The table lists the mean nearest-neighbour distance and ionisation energy of 11 single layers, calculated with PBE+D4 in CP2K.

| crystal | mean nearest-neighbour distance (Å) | ionisation energy (eV) |
|---|---|---|
| CdCl2 | 2.660 | 8.12 |
| CaZnCl4 | 2.537 | 8.11 |
| AlGaCl6 | 2.343 | 7.96 |
| GaS | 2.343 | 6.37 |
| InSe | 2.666 | 6.02 |
| AlB2N3 | 1.518 | 5.41 |
| BP | 1.846 | 5.31 |
| GaTe | 2.565 | 5.31 |
| Al2BN3 | 1.579 | 5.30 |
| B2PN | 1.561 | 5.21 |
| Sb2Te3 | 3.039 | 5.00 |

No consistent trend connects the mean nearest-neighbour distance with the ionisation energy in this table. The largest mean nearest-neighbour distance in the table belongs to Sb2Te3, at 3.039 Å, and the smallest mean nearest-neighbour distance to AlB2N3, at 1.518 Å. Despite a similar mean nearest-neighbour distance, 2.660 Å for CdCl2 and 2.666 Å for InSe, the two crystals differ clearly in ionisation energy: 8.12 eV against 6.02 eV.